## Longitudinal speed of sound and Debye temperature in crystals that contain caesium

For 10 crystals that contain caesium, the longitudinal speed of sound and Debye temperature were calculated with CHGNet 0.3.0 using the chgnet package, and the results are collected in the following table.

```
crystal	structure	longitudinal speed of sound (km/s)	elastic Debye temperature (K)
CsK2ScV2O8	P-3m1	4.69	334.29
CsScMo2O8	P-3m1	3.14	220.15
Cs3ScV2O8	P-3m1	3.78	244.99
CsSnF3	cubic perovskite	3.05	183.55
Cs2SnF6	P-3m1	2.60	155.65
CsRbGeF6	F-43m	2.35	138.54
CsGaRu2O6	P4/mmm	6.14	434.49
CsRbSiF6	F-43m	2.52	152.63
CsGaTc2O6	P4/mmm	6.29	457.33
Cs2KScV2O8	P3m1	4.33	284.38
```

The Debye temperature ranges from 138.54 K for CsRbGeF6 to 457.33 K for CsGaTc2O6. Ranking the entries by longitudinal speed of sound and by Debye temperature produces the same list.